The table below lists the volume per atom and minimum direct gap of 11 crystals of space group P-4m2, which I calculated with r2SCAN in the unnamed code.

| crystal | volume per atom (Å³) | minimum direct gap (eV) |
|---|---|---|
| NbAlO4 | 9.8 | 2.62 |
| ScGaN2 | 12.9 | 3.20 |
| YGaN2 | 14.6 | 2.14 |
| ZrTiCo2Bi2 | 18.8 | 1.09 |
| Zn3HgS4 | 21.0 | 1.56 |
| Al2Ga2As3P | 22.2 | 1.61 |
| GaInP2 | 22.9 | 1.36 |
| LiGa3As2Se2 | 23.0 | 1.23 |
| Al2GaTlSb4 | 31.1 | 0.36 |
| ZnCdTe2 | 31.8 | 1.35 |
| HgPbSe2 | 34.5 | 0.99 |

HgPbSe2 has the largest volume per atom in the table, at 34.5 Å³, while the smallest volume per atom, 9.8 Å³, belongs to NbAlO4. The minimum direct gap and the volume per atom mostly move in opposite directions in this table: a larger minimum direct gap usually goes with a smaller volume per atom. This does not hold for GaInP2 and ZrTiCo2Bi2. Although the minimum direct gap of GaInP2 is larger (1.36 eV compared with 1.09 eV), its volume per atom of 22.9 Å³ is larger than the 18.8 Å³ of ZrTiCo2Bi2.